The table holds calculated ionisation energy, surface energy and minimum direct gap. It covers 15 films that contain calcium. The method is PBE, and the program is VASP 6.6.1.

```json
[
  {"crystal": "Ca2ClF3(11-20)", "crystal structure": "R3m", "film": "3.9 Å", "ionisation energy (eV)": 7.1, "surface energy (J/m²)": 0.393, "minimum direct gap (eV)": 5.29},
  {"crystal": "CaTi2O5(010)", "crystal structure": "Pmmn", "film": "5.9 Å", "ionisation energy (eV)": 6.7, "surface energy (J/m²)": 0.632, "minimum direct gap (eV)": 3.63},
  {"crystal": "BaCaZr2O6(100)", "crystal structure": "Imm2", "film": "8.9 Å", "ionisation energy (eV)": 5.8, "surface energy (J/m²)": 1.028, "minimum direct gap (eV)": 3.53},
  {"crystal": "CaCN2(11-20)", "crystal structure": "R-3m", "film": "5.6 Å", "ionisation energy (eV)": 4.1, "surface energy (J/m²)": 0.658, "minimum direct gap (eV)": 2.72},
  {"crystal": "CaO(110)", "crystal structure": "rock salt", "film": "3.4 Å", "ionisation energy (eV)": 3.8, "surface energy (J/m²)": 1.153, "minimum direct gap (eV)": 2.30},
  {"crystal": "Ca2PbO4(010)", "crystal structure": "Pbam", "film": "5.0 Å", "ionisation energy (eV)": 5.0, "surface energy (J/m²)": 1.026, "minimum direct gap (eV)": 1.78},
  {"crystal": "CaZn2Sb2(10-11)", "crystal structure": "P-3m1", "film": "3.5 Å", "ionisation energy (eV)": 4.3, "surface energy (J/m²)": 0.369, "minimum direct gap (eV)": 0.95},
  {"crystal": "Ca4TeCI2(010)", "crystal structure": "C2/m", "film": "8.3 Å", "ionisation energy (eV)": 3.2, "surface energy (J/m²)": 0.420, "minimum direct gap (eV)": 0.94},
  {"crystal": "CaAl2Si2(11-20)", "crystal structure": "P-3m1", "film": "8.3 Å", "ionisation energy (eV)": 3.9, "surface energy (J/m²)": 0.864, "minimum direct gap (eV)": 0.86},
  {"crystal": "CaZn2As2(10-11)", "crystal structure": "P-3m1", "film": "12.9 Å", "ionisation energy (eV)": 4.6, "surface energy (J/m²)": 0.695, "minimum direct gap (eV)": 0.75},
  {"crystal": "CaCuP(11-20)", "crystal structure": "P6_3/mmc", "film": "8.1 Å", "ionisation energy (eV)": 3.7, "surface energy (J/m²)": 1.038, "minimum direct gap (eV)": 0.75},
  {"crystal": "CaAl2InAs(11-20)", "crystal structure": "P3m1", "film": "4.4 Å", "ionisation energy (eV)": 4.1, "surface energy (J/m²)": 0.464, "minimum direct gap (eV)": 0.72},
  {"crystal": "SrCaCu2Sb2(11-20)", "crystal structure": "P-3m1", "film": "9.0 Å", "ionisation energy (eV)": 3.4, "surface energy (J/m²)": 0.704, "minimum direct gap (eV)": 0.49},
  {"crystal": "CaZrCu2Sn2(11-20)", "crystal structure": "R3m", "film": "4.5 Å", "ionisation energy (eV)": 3.7, "surface energy (J/m²)": 1.077, "minimum direct gap (eV)": 0.40},
  {"crystal": "Ca2HN(11-20)", "crystal structure": "P-3m1", "film": "3.5 Å", "ionisation energy (eV)": 1.5, "surface energy (J/m²)": 0.642, "minimum direct gap (eV)": 0.28}
]
```

The minimum direct gaps mostly follow the ionisation energies. A crystal with a higher ionisation energy usually has a larger minimum direct gap. CaZn2As2(10-11) and CaO(110) run against this tendency. The ionisation energy of CaZn2As2(10-11) is higher, at 4.6 eV against 3.8 eV. Yet its minimum direct gap is smaller, at 0.75 eV against 2.30 eV.

The mean minimum direct gap is 2.81 eV for the 4 crystals that contain oxygen. For the remaining crystals it is 1.29 eV. The minimum direct gap ranges from 0.28 eV for Ca2HN(11-20) to 5.29 eV for Ca2ClF3(11-20).